# Calculated Grüneisen parameter, Young's modulus and Poisson's ratio of crystals of space group P-4m2

The 9 crystals of space group P-4m2 in the table below were treated with PBEsol in VASP, and their calculated Grüneisen parameter, Young's modulus and Poisson's ratio are listed. Not all of the crystals listed need be obtainable in practice. Calculations such as these do not address that question, and some of the structures exist only on paper.

| crystal | Grüneisen parameter at 300 K | Young's modulus (GPa) | Poisson's ratio |
|---|---|---|---|
| Mg2TeSe | 0.452 | 35.50 | 0.3579 |
| Si7Sn | 0.464 | 132.51 | 0.2385 |
| MgCd3S4 | 0.478 | 47.83 | 0.3684 |
| Al4AsP3 | 0.483 | 112.63 | 0.2742 |
| ZnCd2HgS4 | 0.498 | 53.91 | 0.3616 |
| GaIn3As4 | 0.660 | 73.68 | 0.2895 |
| ZnBeTe2 | 0.879 | 77.21 | 0.2666 |
| Hf2SiGeS2 | 1.581 | 239.67 | 0.2228 |
| LuYNi2Sb2 | 1.661 | 160.99 | 0.2436 |

Values of the Young's modulus range from 35.50 GPa for Mg2TeSe to 239.67 GPa for Hf2SiGeS2. In general, the Young's modulus tends to be lower where the Poisson's ratio is higher. MgCd3S4 and Mg2TeSe depart from this pattern: with 0.3684 against 0.3579, MgCd3S4 has the higher Poisson's ratio, yet its Young's modulus of 47.83 GPa is higher than the 35.50 GPa found for Mg2TeSe.